The table lists the work function and density of states near the Fermi level of 7 films with (100) faces, calculated with PBE in VASP. The crystal structures were relaxed beforehand with PBEsol.

| crystal | crystal structure | film | work function (eV) | DOS within 0.2 eV of the Fermi level (states/eV per atom) |
|---|---|---|---|---|
| ZrCoH3(100) | Cmcm | 5.3 Å | 3.6 | 0.401 |
| Zr2SiGe(100) | Pmn2_1 | 3.8 Å | 3.9 | 0.666 |
| BiAs(100) | C2/m | 10.8 Å | 4.2 | 0.141 |
| W3Si5Ge(100) | Fmm2 | 9.1 Å | 4.3 | 0.543 |
| WP2(100) | C2/m | 14.8 Å | 4.6 | 0.419 |
| Co2NiCu(100) | I4/mmm | 6.9 Å | 4.7 | 1.302 |
| RhTe2(100) | Pnnm | 5.4 Å | 4.7 | 0.776 |

- The highest density of states near the Fermi level belongs to Co2NiCu(100) (1.302 states/eV per atom). The lowest belongs to BiAs(100) (0.141 states/eV per atom).
- Crystals with a larger work function mostly have a higher density of states near the Fermi level as well.
- WP2(100) does not follow this tendency: its work function is larger than that of Zr2SiGe(100) (4.6 eV compared with 3.9 eV), yet its density of states near the Fermi level is lower (0.419 states/eV per atom compared with 0.666 states/eV per atom).